### The volume per atom and maximum atomic spin moment of crystals that contain cobalt

The table below lists the volume per atom and maximum atomic spin moment of 10 crystals that contain cobalt. I calculated all values with vdW-DF-cx in SIESTA.

| crystal | structure | volume per atom (Å³) | max. spin moment of an atom (μB) |
|---|---|---|---|
| InCo2Sb | P-6m2 | 16.96 | 0.79 |
| TiCo2Sn | Heusler | 13.67 | 0.86 |
| CoNiRu | P3m1 | 11.70 | 1.39 |
| Mn2CoNi | P2/m | 10.80 | 1.52 |
| Co3Ni | P4/mmm | 10.49 | 1.60 |
| Co7Rh | Fmmm | 11.01 | 1.67 |
| In2Co3 | P-3m1 | 15.50 | 1.73 |
| Mg2Co3O5 | I-4m2 | 11.42 | 2.31 |
| FeCoNiPd | Pmmm | 11.91 | 2.82 |
| MnFeCoPd | Pmmm | 12.84 | 3.42 |

If I sort the table by maximum atomic spin moment, MnFeCoPd comes out on top at 3.42 μB and InCo2Sb at the bottom at 0.79 μB. Knowing the volume per atom of a crystal in this table does not help much in guessing its maximum atomic spin moment. The volume per atom barely separates CoNiRu (11.70 Å³) from FeCoNiPd (11.91 Å³). The maximum atomic spin moment does, at 1.39 μB against 2.82 μB.